Listed here are 9 films with (10-11) faces together with their surface energy and density of states near the Fermi level. The values were computed with PBE in VASP.

| crystal | crystal structure | film | surface energy (J/m²) | DOS within 0.2 eV of the Fermi level (states/eV per atom) |
|---|---|---|---|---|
| CuAu4(10-11) | R-3m | 10.1 Å | 0.898 | 0.326 |
| Sn4P3(10-11) | R-3m | 10.4 Å | 0.481 | 0.375 |
| Al4Co(10-11) | R-3m | 7.3 Å | 1.083 | 0.618 |
| AlCo(10-11) | R-3m | 9.3 Å | 1.148 | 0.676 |
| Cu(10-11) | hcp | 7.9 Å | 1.376 | 0.340 |
| In2Ag(10-11) | P-3m1 | 10.7 Å | 0.475 | 0.417 |
| Bi(10-11) | R-3m | 18.9 Å | 0.323 | 0.234 |
| Re(10-11) | P6_3/mmc | 8.7 Å | 3.173 | 0.794 |
| Co6MoSi6(10-11) | P6/mmm | 11.0 Å | 2.101 | 0.761 |

- As a tendency, the crystals whose surface energy is higher also show a higher density of states near the Fermi level.
- An exception is found in CuAu4(10-11) and In2Ag(10-11): the surface energy of CuAu4(10-11) is higher (0.898 J/m² against 0.475 J/m²), but its density of states near the Fermi level of 0.326 states/eV per atom is lower than the 0.417 states/eV per atom of In2Ag(10-11).
- The tendency is broken by Cu(10-11) and Al4Co(10-11) as well. The surface energy is higher for Cu(10-11) (1.376 J/m²) than for Al4Co(10-11) (1.083 J/m²), while the density of states near the Fermi level of Cu(10-11) (0.340 states/eV per atom) is lower than the density of states near the Fermi level of Al4Co(10-11) (0.618 states/eV per atom).
- The surface energy ranges from 0.323 J/m² for Bi(10-11) to 3.173 J/m² for Re(10-11).